Formation energy and mean nearest-neighbour distance of crystals that contain zirconium

Below you'll find formation energy and mean nearest-neighbour distance for 12 crystals that contain zirconium. These are calculated values. I used MACE 0.3.16 with MACE-MPA-0.

| crystal | structure | formation energy (eV/atom) | mean nearest-neighbour distance (Å) |
|---|---|---|---|
| Zr2FeBiTe2 | P-4m2 | -0.436 | 2.91 |
| Ba2SrZr3O9 | Cmmm | -3.370 | 2.29 |
| Zr2HfSe6 | P-3m1 | -1.027 | 2.83 |
| Zr6MnTe2 | P-62m | -0.518 | 2.83 |
| Sc2ZrPbO6 | I-42m | -2.923 | 2.16 |
| ZrHgN2 | R-3m | -0.310 | 2.32 |
| Zr2TiN3 | I4/mmm | -1.697 | 2.20 |
| ZrHf2Pb3O9 | Pm | -2.684 | 2.13 |
| ZrTi7Si8 | Pmmm | -0.530 | 2.60 |
| BaSrZr2O6 | Pmma | -3.378 | 2.23 |
| ZrTiS4 | Cmmm | -1.277 | 2.45 |
| ZrAlInNi2 | Cmmm | -0.361 | 2.62 |

If you sort by mean nearest-neighbour distance, the formation energy mostly rises along with it. A larger mean nearest-neighbour distance tends to mean a higher formation energy. It doesn't hold for every pair. Zr2HfSe6 has a mean nearest-neighbour distance of 2.83 Å and ZrHgN2 one of 2.32 Å. Still, the formation energy of Zr2HfSe6 (-1.027 eV/atom) is lower than that of ZrHgN2 (-0.310 eV/atom). The mean nearest-neighbour distance ranges from 2.13 Å for ZrHf2Pb3O9 to 2.91 Å for Zr2FeBiTe2.